The table below lists the transverse speed of sound, maximum zone-centre phonon frequency without LO shift, volume per atom and Young's modulus of 10 crystals of space group C2/m, all calculated with SevenNet-l3i5 in SevenNet.

```
crystal     transverse speed of sound (km/s)  max. phonon at Γ, no LO shift (cm⁻¹)  volume per atom (Å³)  Young's modulus (GPa)
Cs4AgF5                                1.129                                421.00                30.757                  11.98
Sn2Te5                                 1.088                                161.69                34.837                  18.80
Cs4KF5                                 1.644                                204.96                26.961                  27.96
Zn13Cr                                 1.715                                267.37                14.918                  58.12
LaInCu2O4                              2.146                                631.42                16.230                  72.45
Hf2In2O7                               2.061                                875.95                15.592                  79.09
Ni4Pd                                  2.504                                254.39                11.885                 162.33
Ta8Ag2O21                              2.675                                887.48                11.669                 179.61
Sc2Al2InN5                             4.374                                697.24                10.700                 249.26
Sc4In3N7                               4.077                                550.11                12.218                 255.56
```

The transverse speed of sound generally follows the Young's modulus. Crystals with a higher Young's modulus mostly show a higher transverse speed of sound, even if not all of them do. Sn2Te5 and Cs4AgF5 go against this trend. Sn2Te5 has the higher Young's modulus (18.80 GPa against 11.98 GPa), yet its transverse speed of sound is lower, at 1.088 km/s against 1.129 km/s. Sc4In3N7 has the highest Young's modulus in the table, at 255.56 GPa, and Cs4AgF5 the lowest, at 11.98 GPa. The 4 crystals that contain indium have a mean Young's modulus of 164.09 GPa, compared with 76.47 GPa for the rest.